The table below gives the formation energy, density of states near the Fermi level and mean nearest-neighbour distance for 14 crystals that contain tantalum. All numbers come from LDA calculations run in SIESTA 5.4.2.

| crystal | structure | formation energy (eV/atom) | DOS within 0.2 eV of the Fermi level (states/eV per atom) | mean nearest-neighbour distance (Å) |
|---|---|---|---|---|
| Ta2AlGa | Cmmm | -0.1976 | 0.39 | 2.775 |
| Ta2Ni | I4/mcm | -0.2574 | 1.00 | 2.519 |
| Ta3NbSiC3 | Immm | -0.2586 | 0.43 | 2.220 |
| TiTaAl6 | C2/m | -0.3914 | 0.31 | 2.670 |
| TaNiSi | half-Heusler | -0.4020 | 0.72 | 2.411 |
| TaNi3 | Pmmn | -0.4026 | 0.60 | 2.473 |
| TaSnSe4 | P-6m2 | -0.4145 | 0.51 | 2.670 |
| TiTaWSi6 | P2 | -0.5642 | 0.34 | 2.515 |
| TaPtAs2Cl2 | Pm | -0.5798 | 0.28 | 2.481 |
| Ta2Nb3C5 | R-3m | -0.7006 | 0.36 | 2.207 |
| TaNbC2 | P4/mmm | -0.7071 | 0.33 | 2.207 |
| Ba2TaAsO6 | P4/mmm | -2.9662 | 0.05 | 2.155 |
| Ba2TaPO6 | P4/mmm | -2.9833 | 0.06 | 2.135 |
| HfTa2O6 | I4/mmm | -3.2345 | 0.94 | 2.131 |

Ta2AlGa has a mean nearest-neighbour distance of 2.775 Å. This is the largest mean nearest-neighbour distance in the table. HfTa2O6 has the smallest mean nearest-neighbour distance, at 2.131 Å. The columns for formation energy and mean nearest-neighbour distance show a trend. The mean nearest-neighbour distance mostly increases as the formation energy increases. The trend does not hold for Ta3NbSiC3 and TaSnSe4. Ta3NbSiC3 has a formation energy of -0.2586 eV/atom, while TaSnSe4 has -0.4145 eV/atom. However, Ta3NbSiC3 has a mean nearest-neighbour distance of 2.220 Å, which is smaller than the 2.670 Å of TaSnSe4.